For 12 films with (100) faces, the table gives net spin moment per atom and work function as calculated with PBEsol in the unnamed plane-wave code.

| crystal | crystal structure | film | net moment per atom (μB) | work function (eV) |
|---|---|---|---|---|
| CaCo2P2(100) | I4/mmm | 5.7 Å | 0.0 | 4.06 |
| Ni2Ag3(100) | C2/m | 7.6 Å | 0.1 | 4.63 |
| Ti3Cr2N5(100) | C2/m | 12.6 Å | 0.4 | 4.57 |
| MgFeF4(100) | – | 10 Å, F at the surface | 0.7 | 5.29 |
| Ni2CuAg2(100) | – | 8 Å, Cu at the surface | 0.0 | 4.87 |
| MnGaNi2(100) | I4/mmm | 3.7 Å | 1.1 | 4.39 |
| NbVO4(100) | Imm2 | 7.9 Å | 0.3 | 4.10 |
| In7Tl2Ru3(100) | – | 10 Å, Tl at the surface | 0.1 | 4.00 |
| EuMnCoAs2(100) | I-4m2 | 5.9 Å | 2.0 | 3.79 |
| VWO4(100) | Cmmm | 6.6 Å | 0.2 | 4.58 |
| Ni3PdPt2(100) | – | 8 Å, Pt at the surface | 0.5 | 5.50 |
| MnFeB2(100) | Pmn2_1 | 5.9 Å | 0.8 | 4.81 |

Here the net spin moment per atom says little about the work function. The mean net spin moment per atom is 1.3 μB among the 3 crystals that contain manganese and 0.3 μB among the rest.